### Calculated mean nearest-neighbour distance, band gap and density of crystals of three elements

Below, 9 crystals of three elements are listed together with their mean nearest-neighbour distance, band gap and density. All values were computed in VASP 6.6.1 with revPBE+U.

```
crystal	structure	mean nearest-neighbour distance (Å)	band gap (eV)	density (g/cm³)
DyRh3C	Pm-3m	2.27	0.000	10.88
LuRh3C	Pm-3m	2.25	0.000	11.46
YRh3C	Pm-3m	2.27	0.000	9.24
ErRh3C	Pm-3m	2.26	0.000	11.08
Zn2TeS	P3m1	2.44	0.571	4.88
Mg3ZnO4	Pm-3m	2.13	3.045	4.32
Mg3ZnO4	P4/mmm	2.12	3.349	4.32
Mg3ZnO4	R-3m	2.13	3.648	4.32
Mg3ZnO4	Cmmm	2.13	3.674	4.32
```

Band gap and mean nearest-neighbour distance are negatively correlated in this set: crystals whose band gap is larger mostly have a smaller mean nearest-neighbour distance. Compared with LuRh3C, Zn2TeS combines a larger band gap (0.571 eV versus 0.000 eV) with a larger mean nearest-neighbour distance (2.44 Å versus 2.25 Å), contrary to the tendency stated above. The largest mean nearest-neighbour distance in the table belongs to Zn2TeS (2.44 Å), the smallest mean nearest-neighbour distance to Mg3ZnO4 (P4/mmm) (2.12 Å).